**Table of transverse speed of sound, Poisson's ratio and elastic constant C12 for crystals of space group P-6m2**

All values in the table come from MACE-MPA-0 calculations in MACE, and they cover the transverse speed of sound, Poisson's ratio and elastic constant C12 of 10 crystals of space group P-6m2.

```
crystal	transverse speed of sound (km/s)	Poisson's ratio	C12 (GPa)
LiLa2ZnTl2	1.7	0.24	29.14
Fe2SbSe	2.2	0.28	47.74
CuAu2Sn3	1.3	0.39	67.47
CdCu2Sn	1.4	0.39	68.52
AlCu6Rh	2.3	0.36	132.23
W2P3	2.9	0.34	141.80
HfNbNi6	2.9	0.31	149.65
MnCoRh6	3.0	0.30	152.03
ZrHfCN	3.7	0.26	158.63
Ru6WMo	3.6	0.29	186.10
```

Ru6WMo has the highest elastic constant C12 in the table, at 186.10 GPa, and LiLa2ZnTl2 the lowest, at 29.14 GPa. Broadly speaking, a crystal with a higher elastic constant C12 also has a higher transverse speed of sound, but the pattern is not strict. CuAu2Sn3 and LiLa2ZnTl2 go the other way. The elastic constant C12 is 67.47 GPa for CuAu2Sn3 and 29.14 GPa for LiLa2ZnTl2, so higher for CuAu2Sn3, but the transverse speed of sound of CuAu2Sn3 is lower, 1.3 km/s against 1.7 km/s.